The table lists the formation energy and transverse speed of sound of 13 crystals of space group Pm, as calculated with PBEsol in GPAW 26.7.0. The mean atomic mass is not a calculated result but follows from the formula.

\begin{tabular}{lrrr}
\hline
crystal & formation energy (eV/atom) & transverse speed of sound (km/s) & mean atomic mass (u) \\
\hline
Cd3HgTe3S & -0.342 & 1.482 & 119.08 \\
Cd4TeSe2S & -0.515 & 1.673 & 95.91 \\
Ge4Te3Se & -0.132 & 2.293 & 94.04 \\
Ag6AsPSe8 & -0.044 & 1.275 & 86.56 \\
MgZnCd2Se4 & -0.743 & 1.849 & 78.80 \\
Zn4TeSe2S & -0.608 & 2.296 & 72.39 \\
BaSrTe2O6 & -1.999 & 1.808 & 57.61 \\
Al2In2SeS3 & -0.650 & 2.259 & 57.34 \\
ZnGeO2 & -1.197 & 1.853 & 42.50 \\
MgZn2CdO4 & -1.627 & 2.487 & 41.43 \\
Si10GeSn & 0.044 & 4.237 & 39.35 \\
K4Na4AsPCl2 & -0.811 & 1.851 & 35.43 \\
Si2GeSnO8 & -2.152 & 5.058 & 31.29 \\
\hline
\end{tabular}

The mean atomic mass mostly decreases as the transverse speed of sound increases. Ge4Te3Se does not follow this tendency. Compared with BaSrTe2O6, it has the higher transverse speed of sound (2.293 km/s against 1.808 km/s), but the higher mean atomic mass (94.04 u against 57.61 u). Despite almost equal values of transverse speed of sound, 1.849 km/s for MgZnCd2Se4 and 1.853 km/s for ZnGeO2, the mean atomic mass is 78.80 u for the one and 42.50 u for the other.